**Minimum direct gap, effective hole mass, volume per atom and density in a set of crystals of four elements**

We calculated the minimum direct gap, effective hole mass, volume per atom and density of 9 crystals of four elements with PBEsol, using CP2K 2026.2. The results are summarized in the table.

| crystal | structure | minimum direct gap (eV) | hole mass (mₑ) | volume per atom (Å³) | density (g/cm³) |
|---|---|---|---|---|---|
| Ca6SbPCl6 | P4/mmm | 1.842 | 0.372 | 27.691 | 2.60 |
| Zn4CdSe2S3 | R3m | 1.076 | 0.300 | 21.846 | 4.77 |
| La2SnPbO6 | R-3 | 2.861 | 1.887 | 16.383 | 7.09 |
| La2ZrPbO6 | R-3 | 2.556 | 0.866 | 16.345 | 6.83 |
| ZrNbNO3 | P2_1 | 2.567 | 1.734 | 11.216 | 6.07 |
| Zr2SiGeO8 | C2/m | 1.106 | 1.745 | 10.879 | 5.23 |
| SiGeSn2O8 | C2/m | 0.882 | 1.520 | 10.660 | 6.05 |
| AlCuW2O8 | C2/c | 1.037 | 2.341 | 10.370 | 7.82 |
| LuAl2BiO6 | P4/mmm | 2.731 | 0.954 | 10.339 | 8.58 |

Crystals with a higher density tend to have a smaller volume per atom. The trend does not hold for La2SnPbO6 and Zr2SiGeO8. Although La2SnPbO6 has a higher density (7.09 g/cm³ versus 5.23 g/cm³), its volume per atom is larger, at 16.383 Å³ compared with 10.879 Å³. La2SnPbO6 takes up more volume per atom than Zr2SiGeO8, yet it is denser. This is explained by its mean atomic mass of 70.0 u, compared with 34.3 u, as density is mass over volume per atom. The density is highest for LuAl2BiO6 and lowest for Ca6SbPCl6, with values of 8.58 g/cm³ and 2.60 g/cm³. Not all of these crystals have necessarily been made. Calculations like these cannot tell, and some exist only on paper.